The table lists the ionisation energy and minimum direct gap of 9 films that contain nitrogen, calculated with rVV10 in VASP 6.6.1. All calculations use structures relaxed beforehand with PBE.

| crystal | crystal structure | film | ionisation energy (eV) | minimum direct gap (eV) |
|---|---|---|---|---|
| ZnGeN2(11-20) | R3m | 9.7 Å | 5.57 | 0.268 |
| Al2GaInN4(100) | I-4 | 11.5 Å | 4.96 | 0.532 |
| YSc2In2N5(110) | C2/m | 9.4 Å | 4.22 | 0.569 |
| Y2Sc3AlN6(010) | C2/m | 9.7 Å | 3.14 | 0.666 |
| Si2GeN4(010) | P2_1/m | 7.5 Å | 5.96 | 0.891 |
| NaGeN(11-20) | P6_3mc | 9.3 Å | 3.28 | 0.903 |
| YScInN3(010) | Imm2 | 9.5 Å | 4.13 | 1.440 |
| Si3N4(0001) | P6_3/m | 7.3 Å | 5.92 | 1.732 |
| AlBN2(11-20) | P3m1 | 8.6 Å | 5.33 | 2.562 |

Across these crystals, knowing the minimum direct gap tells little about the ionisation energy. A close match in minimum direct gap (0.891 eV for Si2GeN4(010), 0.903 eV for NaGeN(11-20)) comes with a clear difference in ionisation energy (5.96 eV for Si2GeN4(010), 3.28 eV for NaGeN(11-20)). The 3 crystals that contain yttrium have a mean ionisation energy of 3.83 eV, the others a mean of 5.17 eV. Y2Sc3AlN6(010) marks the lower end of the ionisation energy values with 3.14 eV, and Si2GeN4(010) the upper end with 5.96 eV.